Minimum direct gap and effective electron mass of crystals of three elements

This table gives 11 crystals of three elements with their minimum direct gap and effective electron mass, calculated in VASP with SCAN. Relaxation of the structures was done earlier, with PBE. Mean atomic mass is taken from the formula alone.

| crystal | mean atomic mass (u) | minimum direct gap (eV) | electron mass (mₑ) |
|---|---|---|---|
| Li6HgO4 (P4_2/nmc) | 27.8 | 2.2 | 0.58 |
| ZnSiN2 (P3m1) | 30.4 | 0.9 | 0.23 |
| Ge2SnO6 (C222) | 40.0 | 2.9 | 0.38 |
| MgSnO2 (Imma) | 43.8 | 2.4 | 0.31 |
| LaNbO4 (I4_1/a) | 49.3 | 4.6 | 3.26 |
| ZnSnN2 (Pna2_1) | 53.0 | 0.3 | 0.05 |
| La3AlO6 (R-3) | 54.0 | 4.4 | 1.70 |
| Li2AgSb (Cmcm) | 60.9 | 0.4 | 0.28 |
| LuYO3 (R32) | 62.4 | 4.8 | 0.44 |
| Ag3BrCl2 (Immm) | 79.1 | 1.7 | 0.26 |
| PbBrF (P4/nmm) | 102.0 | 2.9 | 0.46 |

The largest minimum direct gap belongs to LuYO3 (4.8 eV), the smallest minimum direct gap to ZnSnN2 (0.3 eV). A larger minimum direct gap generally goes with a larger effective electron mass here, though not in every case. Compare Ge2SnO6 and Li6HgO4. Ge2SnO6 has a larger minimum direct gap (2.9 eV vs 2.2 eV), but its effective electron mass is smaller: 0.38 mₑ vs 0.58 mₑ.